This table gives the minimum direct gap and effective electron mass of 8 crystals that contain tin. The values are results of calculations with PBE in CP2K 2026.2. Each structure had first been relaxed with a different method, PBEsol. The mean atomic mass is not a result of the calculations. It follows directly from the formula. The results say nothing about whether every crystal here can be made. Several may exist only on paper.

| crystal | mean atomic mass (u) | minimum direct gap (eV) | electron mass (mₑ) |
|---|---|---|---|
| Hf4SiGeSn2O16 (P-4m2) | 54.5 | 3.4 | 0.50 |
| SnSiO4 (F-43m) | 35.1 | 2.9 | 0.46 |
| ZrHfSn2O8 (Pm) | 52.9 | 2.7 | 0.61 |
| Ba3Sn2O7 (I4/mmm) | 63.5 | 2.2 | 0.35 |
| Zr2HfSnSe2O6 (Fmm2) | 61.1 | 1.6 | 0.39 |
| ZrSnN2 (Ima2) | 59.5 | 1.5 | 0.43 |
| MgSnPbS3 (I4mm) | 74.4 | 0.6 | 0.28 |
| GeSn5N8 (F-43m) | 55.6 | 0.4 | 0.09 |

The minimum direct gap reaches its maximum for Hf4SiGeSn2O16 and its minimum for GeSn5N8. The two values are 3.4 eV and 0.4 eV. Crystals with a larger effective electron mass tend to have a larger minimum direct gap as well. The rule is not strict. Not every pair follows this. ZrSnN2 has an effective electron mass of 0.43 mₑ, and Ba3Sn2O7 one of 0.35 mₑ. The minimum direct gap of ZrSnN2 is smaller, however, at 1.5 eV compared with 2.2 eV. On average, the minimum direct gap is 2.6 eV for the 5 crystals that contain oxygen, and 0.8 eV for the rest.